This table covers 10 point defects in crystals that contain zinc. The outward shift of the neighbours and gap between filled and empty levels shown for each were calculated with PBEsol, with Quantum ESPRESSO as the code.

| crystal | crystal structure | defect | mean outward shift of neighbours (Å) | gap between filled and empty levels (eV) |
|---|---|---|---|---|
| Sr4MgZnN4 | Cmmm | N vacancy (next to 1 Mg), cell of 29 atoms | 0.027 | 0.0 |
| BaZnAsF | P4/nmm | Ba vacancy, cell of 31 atoms | 0.232 | 0.0 |
| MgZnCd2O4 | P3m1 | Cd-on-Mg antisite, cell of 32 atoms | 0.165 | 0.0 |
| MgZn2Cd3O6 | P3m1 | Cd-on-Mg antisite, cell of 48 atoms | 0.167 | 0.0 |
| MgZn2CdO4 | Pm | Cd vacancy, cell of 31 atoms | 0.112 | 0.0 |
| MgZnRh4O8 | F-43m | Mg-on-Rh antisite, cell of 28 atoms | 0.040 | 0.0 |
| ZnGeN2 | R-3m | N vacancy, cell of 27 atoms | −0.064 | 0.0 |
| Zn2HgTe2Se | I-4m2 | Te vacancy, cell of 29 atoms | −0.244 | 0.6 |
| MgZnO2 | P3m1 | Zn-on-Mg antisite, cell of 36 atoms | 0.008 | 1.6 |
| Zn2SeS | Cm | S vacancy (site 1 of 3), cell of 35 atoms | −0.153 | 1.9 |

The largest outward shift of the neighbours in the table belongs to the Ba vacancy in BaZnAsF (0.232 Å), and the smallest to the Te vacancy in Zn2HgTe2Se (−0.244 Å). On the whole, the outward shift of the neighbours goes down as the gap between filled and empty levels goes up: where the gap between filled and empty levels is larger, the outward shift of the neighbours is mostly smaller. The trend does not hold for the Zn-on-Mg antisite in MgZnO2 and the N vacancy in ZnGeN2. The gap between filled and empty levels is 1.6 eV for the Zn-on-Mg antisite in MgZnO2 and 0.0 eV for the N vacancy in ZnGeN2, while the outward shift of the neighbours is 0.008 Å for the Zn-on-Mg antisite in MgZnO2, which is larger than the −0.064 Å of the N vacancy in ZnGeN2. Among the 3 crystals that contain cadmium, the mean outward shift of the neighbours comes to 0.148 Å. The other crystals reach a mean of −0.022 Å.